Calculated minimum direct gap, density and volume per atom of crystals that contain barium

Calculations with PBE+D3(BJ) in the unnamed plane-wave code provided the minimum direct gap, density and volume per atom of the 6 crystals that contain barium in the table. The column of mean atomic masses follows from the formulas and requires no calculation of the crystals.

```
crystal,structure,minimum direct gap (eV),mean atomic mass (u),density (g/cm³),volume per atom (Å³)
BaSe2,I4/mmm,1.058,98,5.118,31.933
BaSnF4,P4/nmm,3.591,55,5.232,17.563
Ba2ScNbO6,Fm-3m,2.777,51,6.053,13.951
Ba2LaNbO6,C2/m,3.284,60,6.213,16.102
BaO,P4/nmm,3.563,77,6.244,20.388
Ba2NbAlO6,Fm-3m,3.073,49,6.424,12.679
```

Among the listed crystals, the volume per atom is largest for BaSe2 (31.933 Å³) and smallest for Ba2NbAlO6 (12.679 Å³). For most pairs of crystals in the table, the one with the higher mean atomic mass also has the larger volume per atom. An exception is Ba2LaNbO6: its mean atomic mass is higher than that of BaSnF4 (60 u against 55 u), yet its volume per atom is smaller (16.102 Å³ against 17.563 Å³). The mean volume per atom is 14.244 Å³ over the 3 entries that contain niobium and 23.295 Å³ over all other entries.